Point defects in crystals that contain antimony: defect formation energy, outward shift of the neighbours and maximum shift of a host atom

All values in the table are calculated results: the defect formation energy, outward shift of the neighbours and maximum shift of a host atom of 20 point defects in crystals that contain antimony, obtained with SevenNet-l3i5+D3(BJ) in SevenNet 0.13.0.

<table>
<tr><th>crystal</th><th>crystal structure</th><th>defect</th><th>defect formation energy (eV)</th><th>mean outward shift of neighbours (Å)</th><th>max. shift of a host atom (Å)</th></tr>
<tr><td>ScSnSbTe4</td><td>–</td><td>Sn-on-Sb antisite, sheet, cell of 28 atoms</td><td>-0.35</td><td>0.02</td><td>0.061</td></tr>
<tr><td>BiSbTe2Se</td><td>P1</td><td>Sb-on-Bi antisite (next to 4 Se and 2 Te), cell of 30 atoms</td><td>0.34</td><td>-0.05</td><td>0.093</td></tr>
<tr><td>BiSbTeSe2</td><td>R3m</td><td>Sb-on-Te antisite, cell of 35 atoms</td><td>0.73</td><td>-0.06</td><td>0.096</td></tr>
<tr><td>Sb6Te5Se4</td><td>Cm</td><td>Se-on-Te antisite (site 5 of 5), cell of 30 atoms</td><td>-0.38</td><td>-0.09</td><td>0.111</td></tr>
<tr><td>Sb2Te2Se</td><td>Cm</td><td>Te-on-Se antisite (6-fold site), cell of 30 atoms</td><td>0.36</td><td>0.09</td><td>0.115</td></tr>
<tr><td>B5SbAs4</td><td>R3m</td><td>B vacancy (site 3 of 5), cell of 29 atoms</td><td>1.29</td><td>-0.04</td><td>0.119</td></tr>
<tr><td>Al2SbAs</td><td>P3m1</td><td>Al-on-As antisite, cell of 36 atoms</td><td>2.48</td><td>0.08</td><td>0.131</td></tr>
<tr><td>BiSbS3</td><td>C2</td><td>Sb-on-Bi antisite, cell of 30 atoms</td><td>0.24</td><td>-0.06</td><td>0.146</td></tr>
<tr><td>GaIn5Sb2P4</td><td>C222</td><td>Sb-on-In antisite (site 1 of 3), cell of 24 atoms</td><td>1.04</td><td>0.04</td><td>0.162</td></tr>
<tr><td>Al4GaSb2As3</td><td>R3m</td><td>Sb-on-Al antisite (site 1 of 4), cell of 30 atoms</td><td>1.76</td><td>0.22</td><td>0.243</td></tr>
<tr><td>Ga3SbAs2</td><td>Imm2</td><td>Sb-on-Ga antisite (next to 2 As and 2 Sb), cell of 30 atoms</td><td>1.37</td><td>0.18</td><td>0.307</td></tr>
<tr><td>SbSeI</td><td>Pnma</td><td>Se-on-I antisite, cell of 36 atoms</td><td>0.96</td><td>-0.31</td><td>0.313</td></tr>
<tr><td>AlInSbAs</td><td>R3m</td><td>In vacancy, cell of 27 atoms</td><td>1.64</td><td>-0.37</td><td>0.382</td></tr>
<tr><td>AlGaIn2Sb4</td><td>Cm</td><td>Al vacancy, cell of 31 atoms</td><td>0.96</td><td>-0.31</td><td>0.389</td></tr>
<tr><td>GaInSbAs</td><td>R3m</td><td>In vacancy, cell of 27 atoms</td><td>1.56</td><td>-0.39</td><td>0.396</td></tr>
<tr><td>InSb</td><td>zinc blende</td><td>In vacancy, cell of 31 atoms</td><td>0.91</td><td>-0.45</td><td>0.448</td></tr>
<tr><td>Sb4Te3Se3</td><td>Pm</td><td>Te vacancy (site 1 of 6), cell of 39 atoms</td><td>1.33</td><td>-0.21</td><td>0.581</td></tr>
<tr><td>AlIn4Sb2P3</td><td>R3m</td><td>P vacancy (site 2 of 3), cell of 29 atoms</td><td>2.09</td><td>-0.43</td><td>0.668</td></tr>
<tr><td>Al2Ga2SbAs3</td><td>R3m</td><td>As vacancy (next to 4 Al), cell of 31 atoms</td><td>3.48</td><td>-0.41</td><td>0.722</td></tr>
<tr><td>In3SbAs2</td><td>P3m1</td><td>As vacancy (site 1 of 4), cell of 35 atoms</td><td>1.91</td><td>-0.52</td><td>0.911</td></tr>
</table>

- The As vacancy in Al2Ga2SbAs3 comes out with the highest defect formation energy in the table, 3.48 eV, while the Se-on-Te antisite in Sb6Te5Se4 has the lowest, -0.38 eV.
- In general, the defect formation energy and the maximum shift of a host atom go up together, although not in every case.
- One case that goes against this is the Al-on-As antisite in Al2SbAs compared with the In vacancy in InSb. With a defect formation energy of 2.48 eV against 0.91 eV, the Al-on-As antisite in Al2SbAs has the higher defect formation energy, but its maximum shift of a host atom of 0.131 Å is smaller than the 0.448 Å of the In vacancy in InSb.
- We split the table into the 6 crystals that contain aluminium and the others. The mean defect formation energy is 2.07 eV for the first group and 0.81 eV for the second.

Every defect is neutral, and the energies count atoms as coming from or going to the pure elements.